Calculated elastic constant C44, shear modulus and minimum direct gap are given for 15 crystals that contain oxygen, using PBE as implemented in SIESTA.

```
crystal	C44 (GPa)	shear modulus (GPa)	minimum direct gap (eV)
InAgO2 (R-3m)	5.49	24	0.8
MgRh2O4 (spinel)	61.11	49	1.1
Sr4As2O (I4/mmm)	29.52	34	1.4
SnPbBi2O6 (R-3)	31.27	33	1.6
TiO2 (fluorite)	19.61	73	1.8
TaCd2BiO6 (R-3)	60.66	61	2.0
CaTiO3 (cubic perovskite)	100.78	107	2.3
K2O (antifluorite)	9.54	15	2.4
BaHgO2 (R-3m)	1.60	8	2.9
Ba2LaNbO6 (Fm-3m)	24.64	43	3.0
Sc2SnPbO6 (R-3)	43.04	55	3.0
HfO2 (fluorite)	88.79	131	3.8
LaOF (R-3m)	55.15	52	4.3
Mg2SiO4 (spinel)	121.12	113	4.5
ZrSiO4 (F-43m)	27.36	21	5.2
```

The data show a tendency for elastic constant C44 to be higher where shear modulus is higher. This does not hold for TiO2 and MgRh2O4: TiO2 has the higher shear modulus (73 GPa against 49 GPa), but its elastic constant C44 is lower (19.61 GPa against 61.11 GPa). Likewise, Ba2LaNbO6 shows a higher shear modulus than SnPbBi2O6 (43 GPa versus 33 GPa), while its elastic constant C44 (24.64 GPa) is lower than that of SnPbBi2O6 (31.27 GPa). We find the lowest shear modulus for BaHgO2, 8 GPa, and the highest for HfO2, 131 GPa.

Calculations of this kind do not show whether all of these crystals can be made, and some exist only on paper.